The table below gives the minimum optical phonon frequency, maximum zone-centre phonon frequency without LO shift and lattice parameter a for 7 crystals of space group P-43m that contain selenium, all of them calculated with LDA in CP2K.

\begin{tabular}{lrrr}
\hline
crystal & min. optical phonon at Γ (cm⁻¹) & max. phonon at Γ, no LO shift (cm⁻¹) & a (Å) \\
\hline
Cs4TiSe4 & 25.0 & 340.10 & 6.9658 \\
CdHg3Se4 & 18.0 & 186.78 & 6.0725 \\
Cd3HgSe4 & 27.9 & 192.08 & 6.0505 \\
Rb4TiSe4 & 27.7 & 340.75 & 6.6987 \\
ZnCd3Se4 & 41.8 & 207.36 & 5.9240 \\
Zr3TiSe8 & -48.6 & 260.03 & 6.4369 \\
Zn4Te3Se & 56.7 & 200.90 & 5.9180 \\
\hline
\end{tabular}

On the whole, the lattice parameter a falls as the minimum optical phonon frequency rises: where the minimum optical phonon frequency is higher, the lattice parameter a is mostly smaller. I find a departure from this tendency in Cs4TiSe4 and Zr3TiSe8. The minimum optical phonon frequency is 25.0 cm⁻¹ for Cs4TiSe4 and -48.6 cm⁻¹ for Zr3TiSe8, so it is higher for Cs4TiSe4, yet the lattice parameter a of Cs4TiSe4, 6.9658 Å, is larger than the 6.4369 Å of Zr3TiSe8. A further exception is found for Rb4TiSe4 and CdHg3Se4: Rb4TiSe4 has the higher minimum optical phonon frequency (27.7 cm⁻¹ against 18.0 cm⁻¹), yet its lattice parameter a of 6.6987 Å is larger than the 6.0725 Å of CdHg3Se4.

Negative values in the table of phonon frequencies stand for imaginary frequencies. Where they appear, the structure is not stable in the form considered here.